**Gap between filled and empty levels and maximum atomic spin moment of point defects in crystals that contain oxygen**

This section reports the gap between filled and empty levels and maximum atomic spin moment of 10 point defects in crystals that contain oxygen. The values were computed at the PBEsol0 level using the unnamed plane-wave code. Each crystal structure had first been relaxed using PBE.

| crystal | crystal structure | defect | gap between filled and empty levels (eV) | max. spin moment of an atom (μB) |
|---|---|---|---|---|
| Si3GeO8 | P2/m | N-doped, cell of 48 atoms | 3.7 | 0.610 |
| HfSnO4 | I4_1/amd | V-doped, cell of 24 atoms | 3.5 | 0.835 |
| Y2Si2O7 | C2/m | Si vacancy, cell of 32 atoms | 3.5 | 0.908 |
| ZrTi3O8 | C222 | N-doped, cell of 36 atoms | 3.1 | 0.621 |
| Zr3HfO8 | P-4m2 | Nb-doped, cell of 48 atoms | 2.4 | 0.474 |
| LaGd3O6 | Pm | O vacancy (site 4 of 6), cell of 29 atoms | 2.2 | 6.860 |
| LaYAl2O6 | R32 | Sn-doped, cell of 40 atoms | 2.0 | 0.146 |
| Ga2MoO6 | P4_2/mnm | Si-doped, cell of 36 atoms | 1.3 | 0.515 |
| Al3GaO6 | Cm | Zn-doped, cell of 40 atoms | 0.9 | 0.199 |
| LaCuO2 | R-3m | 12.5% Zn | 0.9 | 0.111 |

The 3 crystals that contain lanthanum have a mean gap between filled and empty levels of 1.7 eV. For the others, the mean is 2.6 eV. A larger maximum atomic spin moment usually goes together with a larger gap between filled and empty levels in this table. The tendency does not hold for the O vacancy in LaGd3O6 and N-doped Si3GeO8: the O vacancy in LaGd3O6 has the larger maximum atomic spin moment, 6.860 μB against 0.610 μB, but a smaller gap between filled and empty levels, 2.2 eV against 3.7 eV.